Calculations with r2SCAN in the unnamed plane-wave code give the volume per atom and band gap of 14 crystals of 5 elements. The table collects the results. The mean atomic mass in the table was not computed. It is fixed by the chemical formula.

```
crystal         structure  volume per atom (Å³)  band gap (eV)  mean atomic mass (u)
GaInSiGeO7             P1                 11.44            3.5                 36.11
BaGaBO3F2           P-62c                 12.41            6.0                 37.98
Sr4ZrHfTi2O12        Pmm2                 13.22            3.2                 45.40
BaSrZrTiO6           Pmm2                 13.63            2.8                 46.00
SrCaTi4Pb2O12      I4/mmm                 11.94            2.3                 46.28
BaLiPrTeO6          F-43m                 12.61            0.0                 50.88
CaTi2PbTeO5          Amm2                 17.20            0.3                 55.06
BaSrHfNbO6          F-43m                 13.87            0.0                 59.23
In2B2SbAsN2           R3m                 16.14            0.0                 59.49
CdCu2SiSe2S2         Fmm2                 20.67            1.1                 61.21
BaNaHfBiO6          F-43m                 14.26            2.1                 64.38
TaWMo2CN3            P3m1                 10.32            0.0                 76.34
MgZr2In2CdNi4        Amm2                 16.86            0.0                 78.36
NiPd3Ir4Si5Ge3         Pm                 14.69            0.0                 94.07
```

We may divide the table into two groups. The 9 crystals that contain oxygen have a mean band gap of 2.2 eV. The others have one of 0.2 eV. On the whole, the band gap is smaller where the mean atomic mass is higher. This is a tendency, not a law. BaNaHfBiO6 is an exception. Its mean atomic mass is higher than that of BaLiPrTeO6 (64.38 u against 50.88 u). Yet its band gap, 2.1 eV, is larger than that of BaLiPrTeO6, 0.0 eV. A caution is in order. Calculations like these do not establish that each crystal can be made, and some exist only on paper.